**Calculated density of states near the Fermi level, maximum atomic spin moment, distance to the site's neighbours and substitution energy of point defects in crystals that contain titanium**

The following table holds calculated density of states near the Fermi level, maximum atomic spin moment, distance to the site's neighbours and substitution energy for 9 point defects in crystals that contain titanium. VASP was used with PBE for all of them.

| crystal | crystal structure | defect | DOS within 0.4 eV of the Fermi level (states/eV per atom) | max. spin moment of an atom (μB) | mean distance to neighbours (Å) | substitution energy (eV) |
|---|---|---|---|---|---|---|
| TiNbCo4 | F-43m | Ta-doped, cell of 24 atoms | 1.51 | 0.45 | 2.80 | -0.169 |
| TiCrCo4 | F-43m | Zr-doped, cell of 24 atoms | 1.44 | 2.74 | 2.83 | -0.160 |
| TiTaNi4 | F-43m | Hf-doped, cell of 24 atoms | 1.23 | 0.27 | 2.87 | -0.290 |
| Cs2TiPS | Pmmm | Ge-doped, cell of 25 atoms | 0.61 | 0.98 | 2.69 | 0.823 |
| Ti2CuS4 | spinel | Fe-doped, cell of 28 atoms | 0.59 | 2.74 | 2.24 | 0.634 |
| HfTiN2 | Cmmm | V-doped, cell of 24 atoms | 0.41 | 1.48 | 2.20 | 1.459 |
| ZrTi2N3 | P-3m1 | Fe-doped, cell of 24 atoms | 0.40 | 3.13 | 2.20 | 3.832 |
| ZrTiN2 | R-3m | Fe-doped, cell of 28 atoms | 0.39 | 3.04 | 2.25 | 3.566 |
| Hf2Ti2C3N | R-3m | Mn-doped, cell of 32 atoms | 0.18 | 2.17 | 2.18 | 2.823 |

The maximum atomic spin moment ranges from 0.27 μB for Hf-doped TiTaNi4 to 3.13 μB for Fe-doped ZrTi2N3. As a rule, a higher substitution energy goes with a larger maximum atomic spin moment in this table. An exception is V-doped HfTiN2. Its substitution energy of 1.459 eV is higher than the -0.160 eV of Zr-doped TiCrCo4. Its maximum atomic spin moment of 1.48 μB is smaller than the 2.74 μB of Zr-doped TiCrCo4. The mean maximum atomic spin moment is 2.46 μB for the 4 crystals that contain nitrogen. It is 1.44 μB for the others. The defects are neutral. Their energies are for atoms exchanged with the pure elements.